We consider here 14 crystals of space group R-3m, whose densities of states near the Fermi level were computed with r2SCAN in VASP 6.6.1 and are listed in the table that follows. The geometries used here are those obtained from an earlier relaxation with PBEsol. The mean atomic mass depends only on the formula and is therefore not a calculated quantity.

| crystal | mean atomic mass (u) | DOS within 0.2 eV of the Fermi level (states/eV per atom) |
|---|---|---|
| Hf4C3N | 96 | 0.14 |
| NaSn2As2 | 82 | 0.29 |
| Ag5Ge2 | 98 | 0.31 |
| Al3Co | 35 | 0.36 |
| Hf2NO | 97 | 0.37 |
| NiCu4Ag | 70 | 0.44 |
| SrGaCu2 | 71 | 0.45 |
| GaSb | 96 | 0.48 |
| InSb | 118 | 0.53 |
| TiTaO4 | 49 | 0.67 |
| Co5Cu3 | 61 | 0.70 |
| Mn4Cu | 57 | 1.00 |
| CoRu | 80 | 1.26 |
| Lu | 175 | 1.44 |

Knowing the density of states near the Fermi level of a crystal in this set would tell one little about its mean atomic mass.